Computed mean nearest-neighbour distance, elastic constant C33 and elastic constant C13 for crystals that contain phosphorus

For this table we took 17 crystals that contain phosphorus and ran PET-OMAD-S calculations in UPET to get their mean nearest-neighbour distance, elastic constant C33 and elastic constant C13. We did not compute the mean atomic mass. We just read it off the chemical formula.

| crystal | mean nearest-neighbour distance (Å) | C33 (GPa) | C13 (GPa) | mean atomic mass (u) |
|---|---|---|---|---|
| Ta2PC (P6_3/mmc) | 2.293 | 376.1 | 193.8 | 101.2 |
| B4Sb2AsP (R3m) | 2.070 | 262.1 | 57.7 | 49.1 |
| AlGaPN (R3m) | 2.058 | 251.1 | 66.0 | 35.4 |
| Al3AsPN (P3m1) | 2.158 | 208.4 | 58.5 | 33.5 |
| GaBSbP (R3m) | 2.131 | 192.9 | 37.0 | 58.3 |
| CuGePS (R3m) | 2.214 | 170.3 | 52.5 | 49.8 |
| NaPN2 (I-42d) | 1.836 | 161.6 | 102.8 | 20.5 |
| AlGa2P3 (P3m1) | 2.357 | 156.9 | 41.5 | 43.2 |
| BaPd2P2 (I4/mmm) | 2.593 | 148.6 | 84.9 | 82.4 |
| Al3InP4 (R3m) | 2.384 | 148.2 | 43.8 | 40.0 |
| Zn2PI (P-6m2) | 2.617 | 123.7 | 31.2 | 72.2 |
| Ga4AsP3 (P-4m2) | 2.370 | 113.5 | 54.8 | 55.8 |
| Ga3InP4 (I-42m) | 2.378 | 109.8 | 57.5 | 56.0 |
| In3P2N (I-4m2) | 2.379 | 105.3 | 66.1 | 70.1 |
| Al2InSbP2 (I-4m2) | 2.469 | 92.5 | 51.2 | 58.7 |
| CdRuBiP (R3m) | 2.591 | 84.6 | 62.6 | 113.4 |
| KSn2PCl6 (P4/mmm) | 2.852 | 56.2 | 10.9 | 52.0 |

- We saw mean nearest-neighbour distance run against elastic constant C33 in the main, so that a higher elastic constant C33 usually went with a smaller mean nearest-neighbour distance.
- Take Ta2PC and NaPN2. Ta2PC had a higher elastic constant C33 (376.1 GPa vs. 161.6 GPa) but a larger mean nearest-neighbour distance (2.293 Å vs. 1.836 Å), which went against the trend.
- BaPd2P2 and Ga3InP4 broke the pattern too: BaPd2P2 had the higher elastic constant C33, 148.6 GPa against 109.8 GPa, yet its mean nearest-neighbour distance was larger, 2.593 Å against 2.378 Å.
- The highest elastic constant C33 in the table belonged to Ta2PC (376.1 GPa), and the lowest elastic constant C33 belonged to KSn2PCl6 (56.2 GPa).